Calculated band gaps of crystals that contain silver

Here we collect the band gaps of 10 crystals that contain silver. The values come from calculations with TPSS, run in Quantum ESPRESSO 7.5. Before these calculations, the structures were relaxed with a different method, PBE. The mean atomic mass is not a calculated result. It follows from the formula.

```
crystal     structure  band gap (eV)  mean atomic mass (u)
CdAg3        P6_3/mmc           0.00                109.00
Cs2Ag2IBr5       Fmm2           0.00                100.80
Ag2O            Pn-3m           0.00                 77.25
AgPtMo2          Pmm2           0.00                123.71
NiAg2PtMo4       Pmm2           0.00                106.66
Ag2BrCl        P4/mmm           0.76                 82.77
Ag4Br3Cl        Pm-3m           0.77                 88.33
AgBr        rock salt           0.83                 93.89
Ag4BrCl3        Pm-3m           0.84                 77.22
AgCl        rock salt           1.07                 71.66
```

The mean atomic mass and the band gap tend to move in opposite directions. A higher mean atomic mass usually goes with a smaller band gap. AgBr and Ag2O go against this trend. AgBr has the higher mean atomic mass of the two, 93.89 u against 77.25 u. Yet its band gap is larger: 0.83 eV against 0.00 eV. A mean band gap of 0.86 eV holds for the 4 crystals that contain chlorine. The other crystals have a mean band gap of 0.14 eV.